Each of the 9 crystals that contain cobalt in the table was calculated with PBEsol using GPAW, and the columns give their bulk modulus and volume per atom.

\begin{tabular}{lrr}
\hline
crystal & bulk modulus (GPa) & volume per atom (Å³) \\
\hline
GaFe2Co3 (P4/mmm) & 208 & 11.306 \\
SrCo2 (cubic Laves) & 83 & 16.486 \\
FeCo3 (Cu3Au type) & 228 & 10.706 \\
CoIr (P4/mmm) & 320 & 12.185 \\
ZrCoP (half-Heusler) & 184 & 14.941 \\
CoGe (NiAs type) & 178 & 13.272 \\
TaCo2Cu (P4/mmm) & 246 & 12.004 \\
CdCoF4 (Cmmm) & 103 & 13.266 \\
NbMnAlCo (F-43m) & 220 & 12.758 \\
\hline
\end{tabular}

There is a general tendency in the table for the volume per atom to be smaller when the bulk modulus is higher. CoIr and GaFe2Co3 go against this trend. CoIr has the higher bulk modulus of the two (320 GPa against 208 GPa), yet its volume per atom, 12.185 Å³, is larger than that of GaFe2Co3, 11.306 Å³. The volume per atom ranges from 10.706 Å³ for FeCo3 to 16.486 Å³ for SrCo2.